## Crystals that contain mercury, formation energy, volume per atom and density of states near the Fermi level from calculation

For 15 crystals that contain mercury, formation energy, volume per atom and density of states near the Fermi level were computed at the PBEsol level using SIESTA and are summarized in the table. These calculations do not establish whether all of these crystals can be synthesised. Some are known only as computed structures.

| crystal | structure | formation energy (eV/atom) | volume per atom (Å³) | DOS within 0.2 eV of the Fermi level (states/eV per atom) |
|---|---|---|---|---|
| AgHgI2 | P3m1 | -0.17 | 38.5 | 0.95 |
| CaHg2Bi2 | P-3m1 | -0.35 | 29.1 | 0.28 |
| Hg3PbTe3Se | P4/mmm | -0.19 | 27.6 | 0.41 |
| CsHg4As3 | P4/mmm | -0.15 | 25.9 | 0.31 |
| CaHg | CsCl type | -0.64 | 24.6 | 0.53 |
| Cu2HgPbSeS3 | Cm | -0.23 | 22.9 | 0.29 |
| Hg2PbS3 | P-3m1 | -0.42 | 22.0 | 0.11 |
| Hg2SnS3 | P-3m1 | -0.41 | 21.3 | 0.17 |
| Hf2Hg | I4/mmm | -0.33 | 20.7 | 0.80 |
| TaHgS2 | R-3m | -0.83 | 19.6 | 0.39 |
| SrHgF3 | R3c | -2.72 | 18.1 | 0.33 |
| Au3Hg2 | C2/m | -0.16 | 17.8 | 0.25 |
| Cd2Hg2SeO3 | P4/mmm | -0.57 | 16.2 | 0.12 |
| Mg2HgO3 | I4/mmm | -1.93 | 11.5 | 0.04 |
| Cd2HgH6 | Immm | 0.38 | 11.2 | 0.17 |

The data give no consistent trend linking volume per atom to formation energy. The highest formation energy is found for Cd2HgH6, the lowest formation energy for SrHgF3.